**Crystals that contain sulfur: density, band gap and volume per atom**

In this experiment 21 crystals that contain sulfur were calculated with HSE06 in the unnamed code, and their density, band gap and volume per atom are set out below. Unlike the other quantities, the mean atomic mass requires no calculation beyond the formula.

| crystal | structure | density (g/cm³) | band gap (eV) | mean atomic mass (u) | volume per atom (Å³) |
|---|---|---|---|---|---|
| LiIn2BiS2 | I-4m2 | 5.17 | 0.00 | 84.9 | 27.296 |
| GaS | rock salt | 4.76 | 0.00 | 50.9 | 17.744 |
| Zr2S | P6_3/mmc | 5.90 | 0.00 | 71.5 | 20.129 |
| Cd3PbS4 | Pm-3m | 6.38 | 0.00 | 84.1 | 21.873 |
| ScSbS2 | C2/c | 4.05 | 0.00 | 57.7 | 23.665 |
| CdPb3S4 | Pm-3m | 7.13 | 0.00 | 107.8 | 25.112 |
| Sn2TeS3 | R-3m | 4.88 | 0.79 | 76.9 | 26.158 |
| CuInS2 | I-42d | 4.67 | 1.29 | 60.6 | 21.547 |
| In2CuAgS4 | I-4 | 4.75 | 1.32 | 66.2 | 23.106 |
| Ga2GeS | I-42d | 4.54 | 1.46 | 61.0 | 22.314 |
| GaCuSeS | Cc | 4.95 | 1.73 | 61.1 | 20.492 |
| AgGaS2 | P3m1 | 5.29 | 1.83 | 60.4 | 18.979 |
| GaInAg2S4 | I-4 | 4.71 | 1.85 | 66.1 | 23.269 |
| ScAgSeS | R3m | 5.26 | 2.12 | 66.0 | 20.806 |
| YAgS2 | P-42_1m | 4.94 | 2.23 | 65.2 | 21.926 |
| Zn8SO7 | P3m1 | 5.42 | 2.24 | 41.7 | 12.768 |
| CdCu2SiS4 | Pmn2_1 | 4.22 | 2.34 | 49.5 | 19.484 |
| AlAgS2 | P3m1 | 4.49 | 2.84 | 49.7 | 18.389 |
| ZnS | wurtzite | 4.05 | 3.35 | 48.7 | 19.982 |
| Mg2AlAgS4 | I-42m | 2.93 | 3.52 | 39.0 | 22.055 |
| SiS2 | I-42d | 2.26 | 4.28 | 30.7 | 22.601 |

The band gap and the mean atomic mass broadly run against each other: crystals whose band gap is larger mostly have a lower mean atomic mass. GaInAg2S4 and GaS do not fit the pattern. With 1.85 eV, GaInAg2S4 has a larger band gap than GaS with 0.00 eV, yet the mean atomic mass of GaInAg2S4 (66.1 u) is higher than that of GaS (50.9 u).